This table contains formation energy and density of states at the Fermi level of 19 crystals that contain indium, computed at the r2SCAN level with the unnamed code.

| crystal | formation energy (eV/atom) | DOS at the Fermi level (states/eV per atom) |
|---|---|---|
| In2SbP (R3m) | -0.2471 | 0.017 |
| InBi (zinc blende) | -0.0838 | 0.024 |
| In2BSb2As (Imm2) | 0.1021 | 0.065 |
| In2PN (R3m) | -0.0373 | 0.105 |
| In2CO (P3m1) | -0.2272 | 0.181 |
| InBSbAs (R3m) | 0.1059 | 0.301 |
| InAgPdRe (F-43m) | 0.4718 | 0.337 |
| MnInAgPd (F-43m) | -0.2989 | 0.343 |
| Al7In (R-3m) | 0.0830 | 0.380 |
| InSb (I-4m2) | -0.0398 | 0.386 |
| InBi (Pmmn) | -0.0031 | 0.407 |
| TiInN2 (P4/mmm) | -0.6235 | 0.438 |
| InFeAgPd (F-43m) | -0.0347 | 0.487 |
| Zr4In2BO (P-3m1) | -1.0109 | 0.536 |
| Ti4In2CO (P-3m1) | -1.1340 | 0.539 |
| Ti4In2BO (P-3m1) | -0.9592 | 0.546 |
| InBi (R-3m) | 0.1335 | 0.555 |
| Ti4In2SiO (P-3m1) | -0.8223 | 0.751 |
| Ta2InMo (Heusler) | 0.1978 | 1.468 |

Across the table, the formation energy shows no clear dependence on the density of states at the Fermi level.